Calculations with VASP 6.6.1 at the TPSS level yielded the Fermi velocity and density of states near the Fermi level reported below for 6 crystals of three elements. Prior to these calculations, all structures were relaxed with PBE. The mean atomic mass given in the table follows from the composition alone and does not depend on the calculations.

```
crystal  structure  mean Fermi velocity (×10⁵ m/s)  mean atomic mass (u)  DOS within 0.2 eV of the Fermi level (states/eV per atom)
TaNbP2        Imm2                             3.8                    84                                                       0.17
HfVN2        P-6m2                             3.1                    64                                                       0.47
TiMoN2       P-3m1                             3.7                    43                                                       0.28
TiMoN2       P-6m2                             2.2                    43                                                       0.31
RbTl2Bi    Heusler                             5.7                   176                                                       0.18
SiSn2C         R3m                             3.9                    69                                                       0.20
```

The Fermi velocity ranges from 2.2 ×10⁵ m/s for TiMoN2 (P-6m2) to 5.7 ×10⁵ m/s for RbTl2Bi. Across the table, the mean atomic mass generally follows the Fermi velocity: where the Fermi velocity is higher, the mean atomic mass is usually higher too. This trend does not hold for every pair, however. Of TiMoN2 (P-3m1) and HfVN2, TiMoN2 (P-3m1) has the higher Fermi velocity (3.7 ×10⁵ m/s against 3.1 ×10⁵ m/s), yet its mean atomic mass (43 u) is lower than that of HfVN2 (64 u). The 3 crystals that contain nitrogen have a mean Fermi velocity of 3.0 ×10⁵ m/s, while the remaining ones average 4.5 ×10⁵ m/s.